Calculated density and mean nearest-neighbour distance for crystals of space group P-3m1

The table lists density and mean nearest-neighbour distance for 13 crystals of space group P-3m1, calculated at the PBEsol level with VASP 6.6.1. The mean atomic mass needs no calculation of the crystal and is derived from the formula alone.

```
crystal      density (g/cm³)  mean nearest-neighbour distance (Å)  mean atomic mass (u)
Ti2CdSiO6              4.871                                1.956                  33.2
Rb2Al2Sb2O7            4.105                                1.985                  44.6
LaAlO3                 5.695                                2.118                  42.8
MnMoP2                 6.755                                2.327                  53.2
Co6Cu                  9.438                                2.419                  59.6
EuAl2Si2               4.232                                2.603                  52.4
In3Cu2Au               9.507                                2.605                 111.4
NiMo2                  9.977                                2.634                  83.5
Sr2ZrSnS6              4.022                                2.651                  57.8
ZrTi2Os3              13.691                                2.662                 126.3
HgPt2Te3              11.131                                2.663                 162.3
MgPb2SeS2              6.773                                2.831                  97.0
Au2Ge2Te5              8.769                                2.865                 130.8
```

The density of ZrTi2Os3, 13.691 g/cm³, is the highest density listed, while that of Sr2ZrSnS6, 4.022 g/cm³, is the lowest density. A higher density generally goes with a higher mean atomic mass across these crystals.

The tendency does not hold for LaAlO3 and Sr2ZrSnS6. With a higher density (5.695 g/cm³ against 4.022 g/cm³), LaAlO3 still has a lower mean atomic mass (42.8 u against 57.8 u). Sr2ZrSnS6 has heavier atoms than LaAlO3, yet it is less dense. Its volume per atom of 23.8 Å³, against 12.5 Å³ for LaAlO3, explains this, because density is mean atomic mass divided by volume per atom. For the 3 crystals that contain aluminium, the mean density comes to 4.677 g/cm³, while the other crystals give 8.493 g/cm³. With densities of 9.438 g/cm³ and 9.507 g/cm³, Co6Cu and In3Cu2Au are almost alike in density, yet their mean atomic masses differ clearly: 59.6 u against 111.4 u.